### Crystals of space group P6_3mc: shear modulus, Poisson's ratio, lattice parameter a and density

This table covers 10 crystals of space group P6_3mc. The shear modulus, Poisson's ratio, lattice parameter a and density shown for each were calculated with SevenNet-l3i5+D3(BJ), with SevenNet as the code.

```
crystal	shear modulus (GPa)	Poisson's ratio	a (Å)	density (g/cm³)
In2TeSe	10	0.34	4.1742	5.518
MgHgSe2	13	0.37	4.2914	5.713
Ga2InSb3	14	0.33	4.4108	5.614
HfS2	25	0.25	3.6044	6.129
SiC	125	0.26	3.0720	3.242
Ga2InAs3	25	0.31	4.1178	5.343
HgCdSe2	11	0.39	4.3509	6.689
MgS	19	0.36	3.9870	2.097
CdS	13	0.40	4.1479	4.748
Ga2InN3	72	0.30	3.3094	6.366
```

As a rule of thumb for this table, the higher the Poisson's ratio, the lower the shear modulus, although the trend is not strict. For CdS against In2TeSe it works the other way: the higher Poisson's ratio belongs to CdS (0.40 against 0.34), but the shear modulus of CdS is higher (13 GPa against 10 GPa).

The highest Poisson's ratio in the table belongs to CdS (0.40), and the lowest to HfS2 (0.25). The 3 crystals that contain selenium have a mean Poisson's ratio of 0.37, compared with 0.32 for the others.